Calculated values, vdW-DF-cx in VASP: work function and density of states near the Fermi level for 6 films with (001) faces that contain silicon, one row per crystal. The crystal structures had been relaxed with PBEsol before these calculations.

| crystal | crystal structure | film | work function (eV) | DOS within 0.2 eV of the Fermi level (states/eV per atom) |
|---|---|---|---|---|
| TiNi2Si3(001) | – | 8 Å, Ti at the surface | 4.42 | 0.698 |
| TiSi2(001) | Fddd | 17.0 Å | 3.77 | 0.484 |
| NiSi(001) | – | 8 Å, Ni at the surface | 4.54 | 0.455 |
| CoNi2Si3(001) | – | 8 Å, Co at the surface | 4.68 | 0.424 |
| Ni2PtSi3(001) | – | 8 Å, Pt at the surface | 4.85 | 0.375 |
| MoSi2(001) | I4/mmm | 15.6 Å | 4.59 | 0.245 |

I get the lowest density of states near the Fermi level for MoSi2(001) (0.245 states/eV per atom) and the highest density of states near the Fermi level for TiNi2Si3(001) (0.698 states/eV per atom). Where the density of states near the Fermi level is higher, the work function is usually smaller. The rule is not strict. Compare TiNi2Si3(001) and TiSi2(001). The density of states near the Fermi level of TiNi2Si3(001) is higher (0.698 states/eV per atom against 0.484 states/eV per atom), and still its work function is larger (4.42 eV against 3.77 eV).